The table lists the formation energy, volume per atom and minimum direct gap of 15 crystals of four elements, calculated with PBE in Quantum ESPRESSO. The mean atomic masses are determined by the formulas, not by the calculations.

| crystal | structure | formation energy (eV/atom) | mean atomic mass (u) | volume per atom (Å³) | minimum direct gap (eV) |
|---|---|---|---|---|---|
| Li16Nb2N8O | R-3 | -0.918 | 15.7 | 9.721 | 3.543 |
| MgZnGeO4 | I2_12_12_1 | -1.908 | 32.3 | 12.566 | 2.559 |
| YScAlN3 | P3m1 | -1.471 | 33.8 | 11.537 | 1.536 |
| Sc2GaInO6 | P-6m2 | -2.526 | 37.0 | 12.306 | 2.489 |
| K2NbSbO6 | Fm-3m | -1.990 | 38.9 | 13.018 | 2.037 |
| Al3GaAsP3 | Pmm2 | -0.543 | 39.8 | 21.504 | 1.577 |
| Sr2CaMoO6 | Fm-3m | -2.633 | 40.7 | 14.346 | 2.129 |
| Sc2GaInN4 | P-42m | -0.856 | 41.3 | 14.178 | 1.859 |
| RbKCd2F6 | Fm-3m | -2.425 | 46.3 | 18.021 | 3.057 |
| BaSrZr2O6 | Fm-3m | -3.268 | 50.3 | 14.843 | 3.247 |
| TaNbAg2O6 | P4/m | -1.909 | 58.6 | 12.474 | 1.362 |
| Ba4NbInO8 | C2/m | -2.593 | 63.2 | 17.021 | 2.939 |
| MgZnCd2Se4 | I-4 | -0.792 | 78.8 | 27.379 | 1.099 |
| Mg3Cd4Te6Se | R3m | -0.650 | 97.7 | 34.594 | 0.701 |
| ZnHgPbTe3 | P3m1 | -0.240 | 142.7 | 37.572 | 0.532 |

The formation energy is highest for ZnHgPbTe3 (-0.240 eV/atom) and lowest for BaSrZr2O6 (-3.268 eV/atom). Sorted by formation energy, the crystals fall roughly into the reverse order by minimum direct gap. A higher formation energy usually comes with a smaller minimum direct gap. Compare Li16Nb2N8O (formation energy -0.918 eV/atom, minimum direct gap 3.543 eV) with Sr2CaMoO6 (formation energy -2.633 eV/atom, minimum direct gap 2.129 eV). The formation energy is higher for Li16Nb2N8O, but the minimum direct gap is larger, contrary to the tendency.

Volumes calculated with PBE are usually slightly larger than measured ones. The densities are correspondingly slightly too low.